### Estimated Vickers hardness, Poisson's ratio and elastic constant C12 of crystals of space group P3m1 that contain phosphorus

The table below lists the estimated Vickers hardness, Poisson's ratio and elastic constant C12 of 7 crystals of space group P3m1 that contain phosphorus, all calculated with PBEsol in the unnamed code. It should be kept in mind that such calculations say nothing about whether each of these crystals can actually be made. Some of them exist only on paper.

```
crystal    estimated Vickers hardness (GPa)  Poisson's ratio  C12 (GPa)
In3SbAsP                                  4           0.2993         37
In4AsP3                                   5           0.2954         47
AlInP2                                    6           0.2901         54
Al5GaP3N3                                 9           0.2886         74
Al3SbAsP                                  6           0.2718         42
Ga3SbAsP                                  6           0.2518         40
B3SbAsP                                  17           0.1631         55
```

Of all the crystals in the table, Al5GaP3N3 has the highest elastic constant C12, 74 GPa, and In3SbAsP the lowest, 37 GPa. On the whole, the elastic constant C12 is higher where the estimated Vickers hardness is higher. This is a tendency, not a strict law. Ga3SbAsP is an exception: its estimated Vickers hardness is higher than that of In4AsP3 (6 GPa against 5 GPa), yet its elastic constant C12 is lower, 40 GPa against 47 GPa.